For 15 crystals of space group C2, the table gives the density and shear modulus as calculated in UPET at the PET-OMat-S level.

| crystal | density (g/cm³) | shear modulus (GPa) |
|---|---|---|
| Pd5Pt3W4 | 16.8 | 99.60 |
| HfWSi2Ge2 | 10.0 | 96.74 |
| ZrHfMo2N4 | 9.9 | 139.18 |
| ZrHf7Si8 | 9.4 | 89.21 |
| V2Mo8Si3Ge3 | 8.4 | 106.69 |
| Fe5NiC2 | 7.5 | 74.15 |
| HfTiSi3Ge | 6.7 | 87.55 |
| Ti2TaVSi6Ge2 | 6.2 | 108.97 |
| Zn3Cd4HgTe8 | 5.7 | 16.21 |
| V2Si3Ge | 5.4 | 122.23 |
| Ti2FeSeS2 | 5.2 | 47.29 |
| V2FeAuO7 | 5.2 | 38.10 |
| Zn4Te2SeS | 5.1 | 24.61 |
| V2MnCdO7 | 4.1 | 25.41 |
| MgZn3C4N8 | 2.9 | 20.34 |

There is a tendency for the shear modulus to be higher when the density is higher. ZrHf7Si8 and V2Si3Ge go against this tendency. ZrHf7Si8 has the higher density (9.4 g/cm³ against 5.4 g/cm³), yet its shear modulus is lower: 89.21 GPa against 122.23 GPa. The 3 crystals that contain zinc have a mean shear modulus of 20.39 GPa, the others a mean of 86.26 GPa.